# Calculated density and effective hole mass of crystals of space group R3m

Below, 10 crystals of space group R3m are listed together with their density and effective hole mass. All values were obtained from calculations with PBE in the unnamed plane-wave code.

| crystal | density (g/cm³) | hole mass (mₑ) |
|---|---|---|
| Ga5As4P | 4.9 | 0.066 |
| Li4CuAgSb2 | 5.4 | 0.104 |
| SiGe | 3.8 | 0.156 |
| In3B2N5 | 6.1 | 0.205 |
| Ca2Zn3Te3Se2 | 4.3 | 0.381 |
| Cs2InTlCl6 | 3.7 | 0.557 |
| Si4GeC5 | 3.8 | 0.584 |
| ZnPb3Se3S | 6.1 | 0.587 |
| ZnPbTeSe | 5.7 | 0.600 |
| Si7GeC8 | 3.5 | 0.615 |

With 0.615 mₑ, the effective hole mass of Si7GeC8 is the largest in the table. That of Ga5As4P, 0.066 mₑ, is the smallest. The effective hole mass and the density vary largely independently of each other in the table.